We calculated the minimum optical phonon frequency, Young's modulus and transverse speed of sound of 20 crystals that contain cobalt. The method was MEAM, and the runs were done in LAMMPS. One column is different. The mean atomic mass comes from the formula, not from the calculations.

| crystal | structure | min. optical phonon at Γ (cm⁻¹) | Young's modulus (GPa) | transverse speed of sound (km/s) | mean atomic mass (u) |
|---|---|---|---|---|---|
| CoNi | P4/mmm | 231 | 251.3 | 3.305 | 58.81 |
| MnCo2Ni5 | Cmmm | 148 | 216.9 | 3.086 | 58.28 |
| Al5CoNi4 | P4/mmm | 96 | 201.5 | 3.617 | 42.86 |
| MnCo3 | C2/m | 132 | 191.9 | 2.900 | 57.93 |
| Mn4FeCo3 | P4/mmm | 99 | 112.7 | 2.230 | 56.55 |
| Cr5Co | Cmmm | 94 | 206.0 | 3.210 | 53.15 |
| CoNi6 | C2/m | 150 | 241.1 | 3.233 | 58.73 |
| Co3Pd2 | C2/m | 185 | 330.1 | 3.517 | 77.93 |
| MnCoNi6 | C2/m | 143 | 213.5 | 3.063 | 58.25 |
| Fe2Co2Ni | C2/m | 118 | 234.0 | 3.246 | 57.65 |
| FeCo3 | C2/m | 129 | 203.4 | 2.983 | 58.16 |
| Fe2Co4Ni | C2/m | 130 | 189.7 | 2.883 | 58.02 |
| Co5Pd | P4/mmm | 97 | 263.3 | 3.275 | 66.85 |
| Co2Cu | C2/m | 130 | 183.9 | 2.820 | 60.47 |
| MnFeCo3Ni3 | P-4m2 | 141 | 207.5 | 3.035 | 57.96 |
| CoPt7 | Fm-3m | 89 | 192.9 | 1.865 | 178.06 |
| MnFe6Co | P4/mmm | 105 | 211.7 | 3.198 | 56.12 |
| Co7Cu | C2/m | 133 | 210.8 | 3.024 | 59.51 |
| Co3Cu2 | Immm | 108 | 156.5 | 2.577 | 60.78 |
| CoNi3 | Cmmm | 163 | 246.8 | 3.269 | 58.75 |

- In the table, Co3Pd2 has the highest Young's modulus. That value is 330.1 GPa. At the other end sits Mn4FeCo3, with 112.7 GPa.
- Now compare the Young's modulus with the transverse speed of sound. Crystals whose Young's modulus is higher mostly have a higher transverse speed of sound too. This is a tendency, not a strict rule.
- MnCo2Ni5 and Al5CoNi4 break the pattern. The Young's modulus of MnCo2Ni5 is higher: 216.9 GPa against 201.5 GPa. But its transverse speed of sound is lower: 3.086 km/s against 3.617 km/s.